Table of bulk modulus and elastic constant C44 for crystals that contain thorium

Below are bulk modulus and elastic constant C44 of 13 crystals that contain thorium, all computed with PBEsol using VASP.

| crystal | structure | bulk modulus (GPa) | C44 (GPa) |
|---|---|---|---|
| Th2ZrO6 | P-3m1 | 211.4 | 122.1 |
| ThPt3 | Cu3Au type | 201.8 | 53.0 |
| ThNi2Si2 | I4/mmm | 164.2 | 85.9 |
| ThNi2 | cubic Laves | 145.3 | 53.7 |
| ThC | rock salt | 141.9 | 78.4 |
| ThAl8Pd4 | I4/mmm | 135.7 | 64.4 |
| ThS | rock salt | 132.0 | 9.0 |
| ThCu2 | P6/mmm | 106.5 | 36.4 |
| ThAl2 | P6/mmm | 91.7 | 82.5 |
| ThZn2 | P6/mmm | 85.6 | 42.0 |
| ThSn3 | Cu3Au type | 78.3 | 47.2 |
| ThPb3 | Cu3Au type | 67.3 | 33.6 |
| ThCs2F6 | P-62m | 45.2 | 13.5 |

Crystals whose bulk modulus is higher tend to have a higher elastic constant C44 as well. Compared with ThAl2, ThPt3 has a higher bulk modulus (201.8 GPa, 91.7 GPa) and still a lower elastic constant C44 (53.0 GPa, 82.5 GPa).